## Calculated band gap, ionisation energy and surface energy of films with (11-20) faces

This exercise uses 8 films with (11-20) faces. Their band gap, ionisation energy and surface energy come from calculations with r2SCAN in the unnamed plane-wave code.

\begin{tabular}{lrrrrr}
\hline
crystal & crystal structure & film & band gap (eV) & ionisation energy (eV) & surface energy (J/m²) \\
\hline
MgSiO3(11-20) & R-3 & 4.7 Å & 4.5 & 6.934 & 1.449 \\
In3AsP2(11-20) & P3m1 & 4.2 Å & 2.0 & 5.513 & 0.537 \\
Mg2CdHgTe4(11-20) & P3m1 & 11.4 Å & 1.8 & 5.567 & 0.260 \\
Al4PN3(11-20) & P3m1 & 8.2 Å & 1.4 & 4.593 & 0.991 \\
AlInP2(11-20) & R3m & 9.9 Å & 1.4 & 5.646 & 0.798 \\
PbTe(11-20) & NiAs type & 9.0 Å & 0.9 & 4.695 & 0.272 \\
Y3In2N5(11-20) & R-3m & 6.9 Å & 0.8 & 3.644 & 2.007 \\
SiSn2C(11-20) & R3m & 3.8 Å & 0.5 & 4.608 & 0.568 \\
\hline
\end{tabular}

As a rule, the band gap is larger in the crystals whose ionisation energy is higher. The rule is not strict. Not every pair follows the trend. Take AlInP2(11-20) and In3AsP2(11-20), with an ionisation energy of 5.646 eV and 5.513 eV. The band gap values are 1.4 eV and 2.0 eV. So the band gap of AlInP2(11-20) is smaller, against the trend.